Here the maximum zone-centre phonon frequency without LO shift, volume per atom and minimum optical phonon frequency of 8 crystals of space group P3m1 are shown. Each value was calculated in the unnamed code, with rVV10 as the method.

| crystal | max. phonon at Γ, no LO shift (cm⁻¹) | volume per atom (Å³) | min. optical phonon at Γ (cm⁻¹) |
|---|---|---|---|
| In3GeBiTe7 | 142 | 32.58 | -57.53 |
| In2GeSb2Te7 | 156 | 32.33 | -32.66 |
| Sc2GeSb2Te7 | 228 | 31.57 | 18.44 |
| HfSeS | 290 | 24.22 | 98.52 |
| ZrSeS | 296 | 24.54 | 105.81 |
| ZrSnSe2S2 | 305 | 24.95 | 25.05 |
| HfSnSe2S2 | 306 | 24.83 | 19.23 |
| TiSnSe2S2 | 319 | 23.35 | 25.17 |

For ZrSeS, the minimum optical phonon frequency is highest in the table, at 105.81 cm⁻¹. For In3GeBiTe7, it is lowest, at -57.53 cm⁻¹. When the crystals are compared in pairs, the one with the higher minimum optical phonon frequency usually has the smaller volume per atom. Not all crystals follow the trend, as ZrSeS and TiSnSe2S2 show. The minimum optical phonon frequency is higher for ZrSeS (105.81 cm⁻¹ versus 25.17 cm⁻¹), but the volume per atom of ZrSeS, 24.54 Å³, is larger than that of TiSnSe2S2, 23.35 Å³. The series TiSnSe2S2 25.17 cm⁻¹, ZrSnSe2S2 25.05 cm⁻¹, HfSnSe2S2 19.23 cm⁻¹ shows what happens when one element is moved down its group of the periodic table: the minimum optical phonon frequency decreases at every step.

When the phonon frequencies are read from this table, any negative value is to be understood as an imaginary frequency. A structure with an imaginary frequency is not stable in this form.